### Table of bulk modulus, shear modulus and mean nearest-neighbour distance: crystals that contain aluminium

Listed below are 12 crystals that contain aluminium with their bulk modulus, shear modulus and mean nearest-neighbour distance. All values were calculated with PET-OMat-S+D3(BJ), using UPET.

```
crystal	bulk modulus (GPa)	shear modulus (GPa)	mean nearest-neighbour distance (Å)
AlInBi2 (P-4m2)	38	17	2.81
AlGaInSb3 (Cm)	47	24	2.69
Al2TeSe (Cm)	26	16	2.52
Al5GaIn6Se6S6 (P31m)	32	18	2.49
Al4Se3S (P3m1)	30	16	2.42
ZnAlGaSe4 (I-4)	43	27	2.42
Al3Ga2As3P2 (Imm2)	76	43	2.41
Al3GaIn2P6 (Cm)	78	40	2.38
Al3AsP2 (Pmm2)	83	44	2.38
Sc6AlInN8 (Pm)	205	140	2.19
YAlGa2N4 (Pm)	152	63	1.95
AlInBN3 (P2_1)	215	129	1.73
```

The bulk modulus and the shear modulus broadly rise together in this table. One exception: AlInBi2 has a higher bulk modulus than Al5GaIn6Se6S6, 38 GPa against 32 GPa, but a lower shear modulus, 17 GPa against 18 GPa. Whether every one of these crystals can actually be made is not something these calculations reveal. Some are known only on paper.